The density of states near the Fermi level, maximum shift of a host atom and outward shift of the neighbours of 7 point defects in crystals that contain niobium were calculated with PBE in VASP, and the results are collected in the following table.

```
crystal	crystal structure	defect	DOS within 0.4 eV of the Fermi level (states/eV per atom)	max. shift of a host atom (Å)	mean outward shift of neighbours (Å)
Ti2Ta2NbC5	C2/m	Ti vacancy, cell of 29 atoms	0.26	0.10	0.06
TiNbSi4	F222	Ti vacancy, cell of 35 atoms	0.33	0.14	-0.03
NbMoN2	P3m1	N vacancy (site 1 of 4), cell of 31 atoms	0.36	0.07	0.00
Zr2TaNbN4	P-6m2	Ta-on-Nb antisite, cell of 32 atoms	0.38	0.01	-0.01
TiNbAl6	C2/m	Al vacancy (next to 8 Al, 2 Nb and 2 Ti), cell of 23 atoms	0.50	0.08	-0.02
Nb3Os	Pm-3n	Nb vacancy, cell of 31 atoms	0.78	0.27	-0.03
TaNbCo4	F-43m	Co vacancy, cell of 23 atoms	1.55	0.07	-0.06
```

- The density of states near the Fermi level is highest for the Co vacancy in TaNbCo4, at 1.55 states/eV per atom, and lowest for the Ti vacancy in Ti2Ta2NbC5, at 0.26 states/eV per atom.
- Broadly speaking, the crystals with a higher density of states near the Fermi level are those with a smaller outward shift of the neighbours, though the link is a tendency rather than a rule.
- A case that runs against it is the Ta-on-Nb antisite in Zr2TaNbN4, whose density of states near the Fermi level of 0.38 states/eV per atom exceeds the 0.33 states/eV per atom of the Ti vacancy in TiNbSi4, while its outward shift of the neighbours of -0.01 Å is larger than the value for the Ti vacancy in TiNbSi4, -0.03 Å.